All values in the table were calculated with r2SCAN+D3(BJ)-ATM in the unnamed plane-wave code and give the mean nearest-neighbour distance and energy above the bulk of 8 sheets that contain sulfur.

```
crystal,form,mean nearest-neighbour distance (Å),energy above the bulk (J/m²)
V2Pd3S8,2 layers,2.175,0.4
WSeS,3 layers,2.448,0.4
Sn4Se7S,2 layers,2.674,0.3
VWS4,single layer,2.361,0.4
SnS2,5 layers,2.570,0.2
Sn2SeS3,single layer,2.592,0.2
ZrHfSn2S8,2 layers,2.541,0.2
ZrHfS4,3 layers,2.546,0.3
```

The mean nearest-neighbour distance ranges from 2.175 Å for V2Pd3S8 to 2.674 Å for Sn4Se7S. Where the mean nearest-neighbour distance is larger, the energy above the bulk is mostly lower. Compared with ZrHfSn2S8, Sn4Se7S has the larger mean nearest-neighbour distance (2.674 Å against 2.541 Å), yet its energy above the bulk is higher, at 0.3 J/m² against 0.2 J/m².